### Crystals that contain iridium: formation energy and density

The table below lists formation energy and density for 10 crystals that contain iridium. These are calculated values, obtained with PBE using VASP 6.6.1. The mean atomic mass is listed for reference. It is fixed by the formula rather than computed.

| crystal | mean atomic mass (u) | formation energy (eV/atom) | density (g/cm³) |
|---|---|---|---|
| Ir6Si2Ge (P-62m) | 142.46 | −0.1661 | 16.256 |
| NiIr4Si10 (I4/m) | 73.89 | −0.4872 | 8.102 |
| AuIrGe2 (Pmn2_1) | 133.61 | −0.0911 | 12.809 |
| CuPtIrRu (P4mm) | 137.98 | −0.0335 | 16.326 |
| Ca2Ir2SO5 (Cm) | 57.67 | −1.4682 | 7.473 |
| Al8NiCuIr2 (C222) | 60.21 | −0.4930 | 6.544 |
| TaIrO4 (Cmmm) | 72.86 | −1.7931 | 10.444 |
| Ni2PdIrSi4 (Pm) | 66.05 | −0.5497 | 8.051 |
| Cu2IrOsO6 (R-3) | 60.55 | −0.6544 | 9.409 |
| IrRu3O8 (Cmmm) | 51.95 | −1.0030 | 8.046 |

On the whole, the mean atomic mass rises along with the formation energy: where the formation energy is higher, the mean atomic mass is usually higher too. The trend does not hold everywhere. Al8NiCuIr2 has a higher formation energy than TaIrO4 (−0.4930 eV/atom vs. −1.7931 eV/atom), and still its mean atomic mass (60.21 u) is lower than that of TaIrO4 (72.86 u). Splitting the table helps here: the 4 crystals that contain oxygen average −1.2297 eV/atom in formation energy, the others −0.3034 eV/atom.